**Screening of films with (11-20) faces: electron affinity, minimum direct gap and ionisation energy**

This table reports calculated electron affinity, minimum direct gap and ionisation energy for 9 films with (11-20) faces. All values come from HSE06@PBE calculations performed in GPAW. The geometries were taken from an earlier relaxation with PBEsol.

| crystal | crystal structure | film | electron affinity (eV) | minimum direct gap (eV) | ionisation energy (eV) |
|---|---|---|---|---|---|
| SrCdF4(11-20) | R-3m | 4.0 Å | 2.309 | 6.6 | 8.8 |
| Al2GaInN4(11-20) | P3m1 | 6.5 Å | 3.798 | 2.5 | 6.3 |
| Mg3P2(11-20) | P-3m1 | 8.3 Å | 3.132 | 1.6 | 4.8 |
| Al2SbP(11-20) | P3m1 | 8.2 Å | 3.585 | 1.8 | 5.4 |
| Al2InP3(11-20) | P3m1 | 7.9 Å | 3.955 | 2.3 | 6.0 |
| ZnSe(11-20) | wurtzite | 7.9 Å | 3.340 | 3.2 | 6.5 |
| CaPbS2(11-20) | R-3m | 6.1 Å | 3.269 | 1.0 | 4.3 |
| NaInS2(11-20) | R-3m | 5.7 Å | 3.203 | 2.5 | 5.6 |
| GaP(11-20) | wurtzite | 15.3 Å | 3.627 | 2.4 | 5.7 |

With an ionisation energy of 8.8 eV, SrCdF4(11-20) stands at the top of the set. CaPbS2(11-20) stands at the bottom, with 4.3 eV. A positive relation between minimum direct gap and ionisation energy is apparent. Crystals whose minimum direct gap is larger generally have a higher ionisation energy, though not in every case. NaInS2(11-20) and Al2InP3(11-20) go against this tendency. NaInS2(11-20) has the larger minimum direct gap of the two (2.5 eV against 2.3 eV). Yet its ionisation energy is lower: 5.6 eV against 6.0 eV.